Results for point defects in crystals that contain barium: change in volume per atom and distance to the site's neighbours

Each of the 7 point defects in crystals that contain barium in the table was calculated with HSE12s in the unnamed code, and the table gives the resulting change in volume per atom and distance to the site's neighbours.

<table>
<tr><th>crystal</th><th>crystal structure</th><th>defect</th><th>change in volume (%)</th><th>mean distance to neighbours (Å)</th></tr>
<tr><td>BaMgAgGe2</td><td>I-4m2</td><td>Zn-doped, cell of 45 atoms</td><td>0.321</td><td>2.76</td></tr>
<tr><td>BaBiO3</td><td>R-3</td><td>Se-doped, cell of 30 atoms</td><td>5.667</td><td>2.73</td></tr>
<tr><td>BaYCuS3</td><td>Cmcm</td><td>Ag-doped, cell of 36 atoms</td><td>0.870</td><td>2.52</td></tr>
<tr><td>Ba3TiTa2O9</td><td>P-3m1</td><td>S-doped, cell of 45 atoms</td><td>2.647</td><td>2.32</td></tr>
<tr><td>Ba2IrO4</td><td>I4/mmm</td><td>F-doped, cell of 35 atoms</td><td>0.906</td><td>2.19</td></tr>
<tr><td>BaRuO3</td><td>R-3m</td><td>Bi-doped, cell of 30 atoms</td><td>4.810</td><td>2.09</td></tr>
<tr><td>BaNb4O6</td><td>P4/mmm</td><td>Ta-doped, cell of 33 atoms</td><td>0.014</td><td>2.06</td></tr>
</table>

The change in volume per atom and the distance to the site's neighbours vary largely independently of one another across the table.